Using CP2K with revPBE+D3(BJ), we calculated the band gaps of 13 crystals of three elements. The results are tabulated here. All structures had previously been relaxed at the PBEsol level. Mean atomic mass is derived from composition, not from the calculations.

| crystal | structure | band gap (eV) | mean atomic mass (u) |
|---|---|---|---|
| BPO4 | P3_121 | 7.34 | 17.63 |
| Al2B3P5 | Cm | 0.62 | 24.13 |
| Li3AgF4 | Im-3m | 1.89 | 25.59 |
| GaAlP2 | Pmc2_1 | 1.54 | 39.66 |
| Ga6PN5 | P31m | 1.41 | 43.28 |
| Al2B3As5 | Cm | 0.58 | 46.10 |
| Li2MgPb | P6_3/mmc | 0.00 | 61.35 |
| CuAgS | Cmcm | 0.25 | 67.83 |
| SrGaCu2 | R-3m | 0.00 | 71.11 |
| Ba3B2As4 | P2_12_12_1 | 1.40 | 81.48 |
| SrPI | I4mm | 0.00 | 81.83 |
| CaHgAs | P-62m | 0.00 | 105.20 |
| GaInSb2 | P-4m2 | 0.00 | 107.02 |

The data show a tendency for band gap to be smaller where mean atomic mass is higher. An exception is Ba3B2As4, whose mean atomic mass of 81.48 u exceeds that of Li2MgPb (61.35 u), yet whose band gap (1.40 eV) is larger than that of Li2MgPb (0.00 eV). Crystals that contain boron (4 in total) have a mean band gap of 2.48 eV, against 0.57 eV for the others.